Densities of states near the Fermi level of crystals that contain palladium

We ran PW91 in GPAW on 11 crystals that contain palladium. What came out is the densities of states near the Fermi level you see in the table. One thing to know: the crystal structures came from an earlier relaxation with PBEsol. The mean atomic mass isn't a calculated result. It follows straight from the formula.

```
crystal               mean atomic mass (u)  DOS within 0.2 eV of the Fermi level (states/eV per atom)
FePd3 (Cu3Au type)                   93.78                                                       0.87
Co2Ni3PdRu2 (Pmm2)                   75.31                                                       1.55
MnCo2Pd5 (Pm)                        88.11                                                       0.96
Pd2SiGe (Pmn2_1)                     78.39                                                       0.24
Mg4CdPdAs4 (Pm)                      61.57                                                       0.30
Fe2Co2Ni3Pd (Pmm2)                   64.01                                                       0.73
FeCoPd2 (Heusler)                    81.90                                                       1.51
Ni3PdSi3Ge (Pm)                      54.92                                                       0.28
MgZn2Pd (Heusler)                    65.37                                                       0.28
MnFeNi3Pd3 (Amm2)                    75.77                                                       0.67
CoPdPt2Si2Ge2 (I4mm)                 94.62                                                       0.21
```

What about the density of states near the Fermi level and the mean atomic mass? In this table I don't see a clear link between them.